Point defects in crystals that contain zinc: calculated maximum gap near the Fermi level and change in volume per atom

The following table gives the maximum gap near the Fermi level and change in volume per atom for 19 point defects in crystals that contain zinc. These values come from PBEsol calculations carried out in the unnamed plane-wave code.

| crystal | crystal structure | defect | max. gap near the Fermi level (eV) | change in volume (%) |
|---|---|---|---|---|
| CaZnO2 | P-4m2 | Ga-doped, cell of 32 atoms | 1.585 | 10.4 |
| TiZnO3 | R-3 | 25% Cd | 3.082 | 3.5 |
| Mg3Zn2HgO6 | C2 | F-doped, cell of 36 atoms | 0.842 | 1.3 |
| Ba2ZnAsN | P2_1/m | In-doped, cell of 40 atoms | 0.489 | 1.1 |
| ZnS | zinc blende | Mg-doped, cell of 32 atoms | 2.142 | 1.0 |
| ZnSnO3 | R-3 | 25% Ta | 1.607 | 1.0 |
| ZnIn2Se4 | I-4 | Sn-doped, −1% biaxial strain in the (001) plane, cell of 35 atoms | 0.667 | 0.5 |
| ScZnAlO4 | R3m | Si-doped, cell of 28 atoms | 2.957 | 0.4 |
| ZnSe2O5 | Pbcn | N-doped, cell of 32 atoms | 2.652 | 0.2 |
| MgZn3O4 | Pm | Al-doped, cell of 32 atoms | 1.242 | 0.1 |
| ZnCu2GeS4 | Pmn2_1 | Ga-doped, cell of 32 atoms | 0.600 | 0.0 |
| ZnCd4Te4Se | I-4m2 | Al-doped, cell of 50 atoms | 0.589 | 0.0 |
| ZnWO4 | P2/c | Mo-doped, cell of 24 atoms | 2.569 | -0.2 |
| MgZn4Te2Se3 | Cm | 16.7% As | 1.133 | -0.4 |
| Mg2ZnO3 | P-3m1 | Li-doped, cell of 54 atoms | 3.299 | -0.5 |
| Zn2GaAgSe4 | I-42m | P-doped, cell of 32 atoms | 0.665 | -0.9 |
| ZnTe | wurtzite | Si-doped, cell of 36 atoms | 1.158 | -1.7 |
| MgZn4Se4S | R3m | B-doped, cell of 30 atoms | 0.931 | -1.8 |
| Zn5CdTe6 | Cm | As-doped, cell of 24 atoms | 1.000 | -2.2 |

Ordering the crystals by maximum gap near the Fermi level does not produce a recognizable trend in the change in volume per atom. Although their maximum gap near the Fermi level is almost equal, at 1.585 eV for Ga-doped CaZnO2 and 1.607 eV for ZnSnO3 with 25% Ta, the two differ clearly in change in volume per atom: 10.4 % against 1.0 %. Of the crystals in the table, Ga-doped CaZnO2 has the largest change in volume per atom (10.4 %) and As-doped Zn5CdTe6 the smallest change in volume per atom (-2.2 %).